We report the density of states near the Fermi level and Poisson's ratio of 7 crystals that contain tin. All values were computed with PBEsol in the unnamed code.

| crystal | DOS within 0.2 eV of the Fermi level (states/eV per atom) | Poisson's ratio |
|---|---|---|
| CuAuPd4Sn2 (Pmmm) | 0.6 | 0.3956 |
| RhSn2 (fluorite) | 0.4 | 0.3643 |
| PtSn (NiAs type) | 0.4 | 0.3543 |
| Nb8Sn (I4/mmm) | 1.1 | 0.3946 |
| SiGe2Sn3 (P3m1) | 0.0 | 0.2493 |
| AuSn (NiAs type) | 0.3 | 0.3810 |
| PdSn2 (fluorite) | 0.4 | 0.3873 |

In most cases, the crystals with a higher Poisson's ratio also have a higher density of states near the Fermi level. AuSn and PtSn run against this trend. AuSn has the higher Poisson's ratio (0.3810 against 0.3543). Yet its density of states near the Fermi level is lower (0.3 states/eV per atom against 0.4 states/eV per atom).